We consider 9 crystals of space group R-3 that contain bromine. Their minimum direct gap and lattice parameter a were calculated with VASP at the PBEsol level and are listed below.

| crystal | minimum direct gap (eV) | a (Å) |
|---|---|---|
| ZnSnBr6 | 0.85 | 6.5339 |
| TiZnBr6 | 1.24 | 6.3704 |
| LiNbBr6 | 1.31 | 6.5169 |
| ZrZnBr6 | 2.15 | 6.5168 |
| NaBrF6 | 3.64 | 7.3923 |
| LiBrF6 | 3.76 | 8.7530 |
| KBrF6 | 3.92 | 7.5670 |
| CsBrF6 | 4.03 | 7.9192 |
| RbBrF6 | 4.03 | 7.7078 |

Along LiBrF6 3.76 eV, NaBrF6 3.64 eV, KBrF6 3.92 eV, RbBrF6 4.03 eV, CsBrF6 4.03 eV, where one element descends its group, the minimum direct gap does not move steadily up or down. As the minimum direct gap increases, the lattice parameter a mostly increases too. An exception is ZrZnBr6. Its minimum direct gap of 2.15 eV exceeds the 0.85 eV of ZnSnBr6, but its lattice parameter a, 6.5168 Å, is smaller than that of ZnSnBr6, 6.5339 Å. Averaged over the 5 crystals that contain fluorine, the minimum direct gap is 3.88 eV. For the remaining crystals the mean is 1.39 eV.